For 11 crystals that contain titanium, I calculated the minimum direct gaps with PBE0, using Quantum ESPRESSO 7.5. The values are collected below. Structural relaxation was carried out separately, with r2SCAN, prior to these calculations. The mean atomic mass is not a result of the calculations. It follows directly from the formula. These results say nothing about whether all the crystals can be made, and a number of them are purely hypothetical.

```
crystal                    minimum direct gap (eV)  mean atomic mass (u)
ZrTiO4 (C2/m)                                  5.3                  33.8
BaTiO3 (Amm2)                                  4.8                  46.6
Ti2CN4 (P-3m1)                                 3.3                  23.4
LaTiNO2 (I2_12_12_1)                           3.0                  46.6
TiSiN2O (Cc)                                   4.5                  24.0
BaTiO3 (cubic perovskite)                      4.0                  46.6
ZrTiS4 (C2/m)                                  2.2                  44.6
TiSi2O6 (C2)                                   7.0                  22.2
Ba2HfTiO6 (P4mm)                               4.7                  59.7
Ti2N2O (Cmc2_1)                                4.1                  27.9
Cs2TiCl6 (Fm-3m)                               4.4                  58.5
```

At the upper end of the minimum direct gap values is TiSi2O6 with 7.0 eV. At the lower end is ZrTiS4 with 2.2 eV. The mean atomic mass and the minimum direct gap vary largely independently of each other in these data. Averaged over the 8 crystals that contain oxygen, the minimum direct gap is 4.7 eV. For the rest of the table the mean is 3.3 eV.